Distance to the site's neighbours, substitution energy and change in volume per atom of oxygen-doped crystals

MACE was used to calculate the distance to the site's neighbours, substitution energy and change in volume per atom of 11 oxygen-doped crystals with MACE-MPA-0, and the results were entered in the table.

| crystal | crystal structure | defect | mean distance to neighbours (Å) | substitution energy (eV) | change in volume (%) |
|---|---|---|---|---|---|
| ZrHfCN | R3m | O-doped, cell of 28 atoms | 2.38 | -3.5 | -0.329 |
| Sc2InN3 | Immm | O-doped, cell of 30 atoms | 2.34 | -3.1 | -0.058 |
| Ga3AlN4 | P3m1 | O-doped, cell of 32 atoms | 2.06 | -1.8 | 0.839 |
| AlInSbN | R3m | O-doped, cell of 28 atoms | 1.78 | -2.9 | 1.321 |
| Ta3AlC2 | P6_3/mmc | O-doped, cell of 48 atoms | 2.25 | -1.1 | 0.259 |
| Zn3N2 | Ia-3 | O-doped, cell of 40 atoms | 2.24 | -2.6 | 0.561 |
| ZrSiS | P4/nmm | O-doped, cell of 24 atoms | 2.58 | -0.8 | -2.029 |
| Ge3N4 | I-43d | O-doped, cell of 28 atoms | 1.97 | -2.0 | 0.908 |
| GaN | Cmc2_1 | O-doped, +1.5% biaxial strain in the (11-20) plane, cell of 32 atoms | 2.07 | -1.9 | 0.289 |
| In4CN3 | Pm-3m | O-doped, cell of 32 atoms | 2.41 | -6.1 | 0.594 |
| CdSiN2 | R3m | O-doped, cell of 28 atoms | 1.62 | -4.0 | -0.712 |

Between the substitution energy and the distance to the site's neighbours, the table revealed no consistent tendency. The defects were taken as neutral, and their energies were given for atoms exchanged with the pure elements.